**Tantalum-doped crystals: change in volume per atom, maximum gap near the Fermi level and substitution energy**

The table lists the change in volume per atom, maximum gap near the Fermi level and substitution energy of 7 tantalum-doped crystals, calculated with PBE in VASP.

| crystal | crystal structure | defect | change in volume (%) | max. gap near the Fermi level (eV) | substitution energy (eV) |
|---|---|---|---|---|---|
| ZrHf3O8 | I-42m | Ta-doped, cell of 48 atoms | −0.1 | 3.93 | 3.704 |
| ZrSiO4 | I-4m2 | Ta-doped, −3.6% biaxial strain in the (001) plane, cell of 30 atoms | −0.5 | 3.01 | 3.071 |
| ZrHfTi2O8 | Imm2 | Ta-doped, cell of 36 atoms | 1.3 | 2.41 | 0.813 |
| HfTiO4 | I-4m2 | Ta-doped, cell of 30 atoms | 1.5 | 2.66 | 0.634 |
| Ba2SrTi3O9 | Cm | Ta-doped, cell of 30 atoms | −0.2 | 2.07 | 0.472 |
| KNbO3 | R3m | Ta-doped, cell of 35 atoms | −0.3 | 2.41 | −0.519 |
| WO3 | P4/nmm | Ta-doped, cell of 32 atoms | 0.8 | 0.91 | −0.628 |

The maximum gap near the Fermi level does not follow the change in volume per atom in any clear way. In the table, Ta-doped ZrSiO4 has the smallest change in volume per atom, −0.5 %, and Ta-doped HfTiO4 the largest, 1.5 %.

All defects are neutral. Energies refer to exchange of atoms with the pure elements.